### Surface energy and mean nearest-neighbour distance across a set of films that contain zirconium

The table below collects the surface energy and mean nearest-neighbour distance of 10 films that contain zirconium, all of them calculated with PET-OMAD-S in UPET 0.3.1.

| crystal | crystal structure | film | surface energy (J/m²) | mean nearest-neighbour distance (Å) |
|---|---|---|---|---|
| ZrHfSe4(100) | I-4m2 | 7.9 Å | 0.463 | 2.55 |
| CaZrBi2(11-20) | R-3m | 4.3 Å | 0.632 | 2.94 |
| ZrNb2(010) | Fmmm | 19.7 Å | 1.708 | 2.76 |
| Zr2Ir(101) | I4/mcm | 10.6 Å | 1.805 | 2.68 |
| Zr2Ni(101) | I4/mcm | 8.2 Å | 1.814 | 2.58 |
| ZrHfSi2(010) | P2_1/m | 5.6 Å | 1.973 | 2.54 |
| Zr3HfN4(11-20) | P-6m2 | 6.3 Å | 2.492 | 2.12 |
| ZrTaN2(11-20) | P-6m2 | 7.7 Å | 2.599 | 2.11 |
| Zr5HfN6(010) | C2/m | 9.6 Å | 2.758 | 2.19 |
| ZrHfC2(10-10) | R-3m | 5.7 Å | 3.743 | 2.13 |

- The mean nearest-neighbour distance broadly moves against the surface energy, so that crystals whose surface energy is higher tend to have a mean nearest-neighbour distance that is smaller.
- A departure from this tendency is seen for ZrNb2(010) and ZrHfSe4(100). Of the two, ZrNb2(010) has the higher surface energy, 1.708 J/m² compared with 0.463 J/m², whereas its mean nearest-neighbour distance, 2.76 Å, is larger than the 2.55 Å of ZrHfSe4(100).
- The tendency is broken as well by Zr5HfN6(010) and Zr3HfN4(11-20). Of the two, Zr5HfN6(010) has the higher surface energy (2.758 J/m² against 2.492 J/m²), whereas its mean nearest-neighbour distance is larger: 2.19 Å for Zr5HfN6(010) and 2.12 Å for Zr3HfN4(11-20).
- Of the crystals listed, ZrHfC2(10-10) has the highest surface energy, 3.743 J/m², and ZrHfSe4(100) the lowest, at 0.463 J/m².